PBEsol calculations in GPAW 26.7.0 supply the change in volume per atom and distance to the site's neighbours for the 9 copper-doped crystals of this table.

```
crystal,crystal structure,defect,change in volume (%),mean distance to neighbours (Å)
Ti4Co7Ge6,Im-3m,"Cu-doped, cell of 34 atoms",1.2,2.42
Co3NiSi8,Pm-3m,"Cu-doped, cell of 48 atoms",0.5,2.38
PtRu2,R32,"Cu-doped, cell of 24 atoms",-0.3,2.70
GaIr,CsCl type,"Cu-doped, cell of 32 atoms",-0.3,2.58
Al6Ag,C2/m,"Cu-doped, cell of 28 atoms",-1.4,2.80
KMnF3,cubic perovskite,"Cu-doped, cell of 40 atoms",-1.6,2.12
MgGaAu,P-62m,"Cu-doped, cell of 27 atoms",-1.8,2.66
Li3Mg3Hg2,P-6m2,"Cu-doped, cell of 24 atoms",-1.9,2.91
Li2PtH4,I4/mmm,"Cu-doped, cell of 28 atoms",-2.8,1.56
```

Sorting the table by distance to the site's neighbours leaves the change in volume per atom without a clear pattern. The largest change in volume per atom is found for Cu-doped Ti4Co7Ge6 and the smallest for Cu-doped Li2PtH4, with 1.2 % and -2.8 %.